**Results for crystals of space group Imma: lattice parameter a and maximum atomic spin moment**

The following 20 crystals of space group Imma were calculated with PBE+U in VASP 6.6.1. The table gives their lattice parameter a and maximum atomic spin moment.

| crystal | a (Å) | max. spin moment of an atom (μB) |
|---|---|---|
| MnCrGaO4 | 6.09 | 4.52 |
| Co2OF3 | 6.25 | 3.05 |
| RbCo2F5 | 6.32 | 2.79 |
| CsNiPdF5 | 6.67 | 1.83 |
| InNi3F7 | 6.92 | 1.85 |
| KGaNiF6 | 7.19 | 1.84 |
| CsAlFeF6 | 7.25 | 3.79 |
| KVZnF6 | 7.27 | 1.90 |
| ZnNiAg2F7 | 7.30 | 1.84 |
| KScNiF6 | 7.37 | 1.84 |
| Mn3TlF7 | 7.41 | 4.68 |
| CsGaCoF6 | 7.41 | 2.79 |
| Gd2InSbO7 | 7.42 | 6.84 |
| Na2InNiF7 | 7.51 | 1.83 |
| RbVAgF6 | 7.53 | 1.22 |
| RbScMnF6 | 7.61 | 4.67 |
| InCoAg2F7 | 7.62 | 2.80 |
| Na2NiSbF7 | 7.67 | 1.83 |
| Na2CaVF7 | 7.79 | 1.89 |
| CsCaVF6 | 7.86 | 1.89 |

Knowing the lattice parameter a of a crystal here says little about its maximum atomic spin moment. The 3 crystals that contain oxygen have a mean maximum atomic spin moment of 4.80 μB, against 2.43 μB for the others. For RbScMnF6 and Na2NiSbF7, the lattice parameter a hardly differs (7.61 Å against 7.67 Å), whereas the maximum atomic spin moment differs markedly (4.67 μB against 1.83 μB). Of the crystals in the table, Gd2InSbO7 has the largest maximum atomic spin moment, at 6.84 μB, and RbVAgF6 has the smallest maximum atomic spin moment, at 1.22 μB.